**A look at lattice parameter a, maximum zone-centre phonon frequency without LO shift and density across crystals with the Heusler structure that contain ruthenium**

Below you'll find the lattice parameter a, maximum zone-centre phonon frequency without LO shift and density of 11 crystals with the Heusler structure that contain ruthenium. Everything was calculated in SevenNet at the SevenNet-0 level.

| crystal | a (Å) | max. phonon at Γ, no LO shift (cm⁻¹) | density (g/cm³) |
|---|---|---|---|
| LiSc2Ru | 6.5472 | 341.2 | 4.684 |
| Al2CoRu | 5.8743 | 309.4 | 7.011 |
| LiIn2Ru | 6.5400 | 238.9 | 8.018 |
| ScZn2Ru | 6.3049 | 195.7 | 7.335 |
| ScRuGe2 | 6.3240 | 195.3 | 7.650 |
| ScCd2Ru | 6.7243 | 175.4 | 8.102 |
| Ru2SiGe | 5.9942 | 169.7 | 9.340 |
| TiNbRu2 | 6.2743 | 166.2 | 9.222 |
| TiTaRu2 | 6.2653 | 165.3 | 11.639 |
| NbIrRu2 | 6.1964 | 141.6 | 13.604 |
| RuWMo2 | 6.2890 | 112.0 | 12.732 |

The highest density in the table belongs to NbIrRu2, at 13.604 g/cm³, and the lowest to LiSc2Ru, at 4.684 g/cm³. Density and maximum zone-centre phonon frequency without LO shift mostly pull in opposite directions in this table.

LiIn2Ru and ScZn2Ru don't follow the trend. The density of LiIn2Ru is 8.018 g/cm³, that of ScZn2Ru 7.335 g/cm³, yet LiIn2Ru has the higher maximum zone-centre phonon frequency without LO shift: 238.9 cm⁻¹ against 195.7 cm⁻¹. Take the 4 crystals that contain scandium: mean density 6.943 g/cm³. The others: mean density 10.224 g/cm³.